Calculated values for crystals of space group Pmm2: effective electron mass and minimum direct gap

Collected below are the effective electron mass and minimum direct gap of 9 crystals of space group Pmm2, obtained from r2SCAN calculations carried out with GPAW 26.7.0. For the structures themselves, a prior relaxation with PBEsol was used. It should be kept in mind that calculations like these cannot tell whether all of the crystals can be made. Several exist only on paper.

```
crystal     electron mass (mₑ)  minimum direct gap (eV)
Sr2NbBiO6                1.847                     2.34
BaZrHfPbO6               0.592                     4.35
BaSrZr2O6                0.590                     4.13
Al4SbAsP2                0.276                     1.02
Ga4SbAsP2                0.109                     0.83
B4SbAsP2                 0.299                     0.92
GaIn3P4                  0.093                     1.25
Ga5InP6                  0.321                     1.78
BaZrSnPbO6               0.462                     3.70
```

A larger minimum direct gap generally goes along with a larger effective electron mass in this table. Counter to this trend, the minimum direct gap of BaSrZr2O6 (4.13 eV) is larger than that of Sr2NbBiO6 (2.34 eV), and yet the effective electron mass of BaSrZr2O6 (0.590 mₑ) is smaller than that of Sr2NbBiO6 (1.847 mₑ).

A clear trend appears in B4SbAsP2 0.299 mₑ, Al4SbAsP2 0.276 mₑ, Ga4SbAsP2 0.109 mₑ: with each step down the group, the effective electron mass decreases. The largest effective electron mass in the table, 1.847 mₑ, belongs to Sr2NbBiO6, whereas GaIn3P4 has the smallest, 0.093 mₑ.